Calculations with MS2, performed in VASP, provide the density and minimum direct gap of the 6 crystals of three elements gathered in the following table.

<table>
<tr><th>crystal</th><th>density (g/cm³)</th><th>minimum direct gap (eV)</th></tr>
<tr><td>In2AsP (R3m)</td><td>5.162</td><td>0.41</td></tr>
<tr><td>YScO3 (P3m1)</td><td>4.908</td><td>4.44</td></tr>
<tr><td>GaAlN2 (R3m)</td><td>4.809</td><td>2.93</td></tr>
<tr><td>AlInP2 (R3m)</td><td>3.693</td><td>2.10</td></tr>
<tr><td>Al2InP3 (Pmm2)</td><td>3.293</td><td>1.86</td></tr>
<tr><td>CaAs2C (R-3m)</td><td>2.775</td><td>0.92</td></tr>
</table>

For these crystals, the minimum direct gap and the density appear to vary independently of one another.